# Calculated maximum atomic spin moment and maximum shift of a host atom of point defects in crystals that contain potassium

The table below contains 13 point defects in crystals that contain potassium, together with their maximum atomic spin moment and maximum shift of a host atom as calculated in the unnamed plane-wave code with PBE.

<table>
<tr><th>crystal</th><th>crystal structure</th><th>defect</th><th>max. spin moment of an atom (μB)</th><th>max. shift of a host atom (Å)</th></tr>
<tr><td>K2MnPI</td><td>Ima2</td><td>P-on-Mn antisite, cell of 30 atoms</td><td>3.967</td><td>0.618</td></tr>
<tr><td>KCrP2S7</td><td>C2</td><td>P-on-S antisite (site 3 of 4), cell of 33 atoms</td><td>2.601</td><td>0.223</td></tr>
<tr><td>KCrO2</td><td>C2/m</td><td>H interstitial, cell of 33 atoms</td><td>2.544</td><td>0.452</td></tr>
<tr><td>KBa3Ru2O9</td><td>P6_3/mmc</td><td>O interstitial, cell of 31 atoms</td><td>1.203</td><td>1.813</td></tr>
<tr><td>KNaH2S2</td><td>Pm</td><td>H vacancy (site 2 of 2), cell of 35 atoms</td><td>0.601</td><td>0.719</td></tr>
<tr><td>KNbO3</td><td>P4mm</td><td>Nb vacancy, cell of 29 atoms</td><td>0.537</td><td>0.910</td></tr>
<tr><td>KBrO3</td><td>R3m</td><td>Br interstitial, cell of 46 atoms</td><td>0.407</td><td>1.312</td></tr>
<tr><td>CsKPdBr4</td><td>Pmmm</td><td>Pd vacancy, cell of 27 atoms</td><td>0.391</td><td>0.337</td></tr>
<tr><td>K4ZnAs2</td><td>R-3m</td><td>As-on-Zn antisite, cell of 28 atoms</td><td>0.157</td><td>0.326</td></tr>
<tr><td>KSn2Cl5</td><td>I4/mcm</td><td>Cl vacancy (1-fold site), cell of 31 atoms</td><td>0.129</td><td>0.689</td></tr>
<tr><td>K5Te3</td><td>I4/m</td><td>K vacancy (15-fold site), cell of 31 atoms</td><td>0.111</td><td>0.391</td></tr>
<tr><td>K2GeAs2</td><td>Ibam</td><td>As vacancy, cell of 29 atoms</td><td>0.109</td><td>0.309</td></tr>
<tr><td>KBa4Sb3O</td><td>I4/mcm</td><td>Ba interstitial, cell of 37 atoms</td><td>0.073</td><td>1.613</td></tr>
</table>

The largest maximum atomic spin moment in the table belongs to the P-on-Mn antisite in K2MnPI, at 3.967 μB, and the smallest to the Ba interstitial in KBa4Sb3O, at 0.073 μB. The maximum atomic spin moment and the maximum shift of a host atom show no clear relation in this table.